Point defects in crystals that contain barium: gap between filled and empty levels, distance to the site's neighbours and change in volume per atom

Gap between filled and empty levels, distance to the site's neighbours and change in volume per atom, calculated with HSE06 in VASP 6.6.1, for 10 point defects in crystals that contain barium. Values are below.

| crystal | crystal structure | defect | gap between filled and empty levels (eV) | mean distance to neighbours (Å) | change in volume (%) |
|---|---|---|---|---|---|
| Ba3V2O8 | R-3m | 12.5% P | 1.2 | 2.258 | 16.212 |
| BaMgF4 | Cmc2_1 | 12.5% Cl | 7.4 | 2.450 | 13.838 |
| BaSnO3 | cubic perovskite | 16.7% S | 1.3 | 2.458 | 12.262 |
| Ba3Nb2O8 | R-3m | 12.5% S | 5.1 | 2.321 | 11.040 |
| Ba5Ta4O15 | P-3m1 | As-doped, cell of 24 atoms | 0.0 | 2.601 | 10.152 |
| Ba3SrTa2O9 | P6_3/m | Se-doped, cell of 30 atoms | 3.4 | 2.797 | 3.143 |
| Ba2MgAs2 | Cmc2_1 | Cs-doped, cell of 30 atoms | 0.0 | 3.509 | 0.952 |
| BaTe | CsCl type | Br-doped, cell of 32 atoms | 0.0 | 3.709 | -0.894 |
| BaB6 | Pm-3m | La-doped, cell of 56 atoms | 0.0 | 3.104 | -1.323 |
| BaTiO3 | P4mm | 25% Sr | 3.4 | 2.802 | -1.871 |

Distance to the site's neighbours runs from 2.258 Å for Ba3V2O8 with 12.5% P up to 3.709 Å for Br-doped BaTe. Where the distance to the site's neighbours is larger, the change in volume per atom is mostly smaller. One case that does not fit: Cs-doped Ba2MgAs2 against BaTiO3 with 25% Sr. The distance to the site's neighbours of Cs-doped Ba2MgAs2 is larger (3.509 Å against 2.802 Å). Its change in volume per atom is larger (0.952 % against -1.871 %). Average distance to the site's neighbours: 2.540 Å over the 6 crystals that contain oxygen, 3.193 Å over all others.